**Calculated volume per atom and density of crystals of space group P4/mmm**

The table lists the volume per atom and density of 9 crystals of space group P4/mmm, as calculated with PBEsol+D3(BJ)+ATM in GPAW. The mean atomic mass is included for reference and follows from the formula rather than from the calculations.

```
crystal  mean atomic mass (u)  volume per atom (Å³)  density (g/cm³)
CuAu                      130                  14.1             15.4
NiPt                      127                  12.7             16.6
NbRh                       98                  15.0             10.8
Ta2CN                      97                  10.5             15.3
MgCdS2                     50                  18.2              4.6
Al2Cu                      39                  15.5              4.2
FeSi2                      37                  12.1              5.1
Al3Cu                      36                  14.3              4.2
MgSi                       26                  16.3              2.7
```

The lowest density was calculated for MgSi and the highest for NiPt, with values of 2.7 g/cm³ and 16.6 g/cm³ respectively. A tendency is seen for the mean atomic mass to rise with the density: a higher density mostly goes with a higher mean atomic mass. An exception is found in NiPt and CuAu: the density of NiPt is higher (16.6 g/cm³ against 15.4 g/cm³), yet its mean atomic mass is lower (127 u against 130 u). The lower density of CuAu compared with NiPt is accounted for by its volume per atom of 14.1 Å³, against 12.7 Å³. As density is mean atomic mass over volume per atom, this difference in volume more than offsets the heavier atoms of CuAu.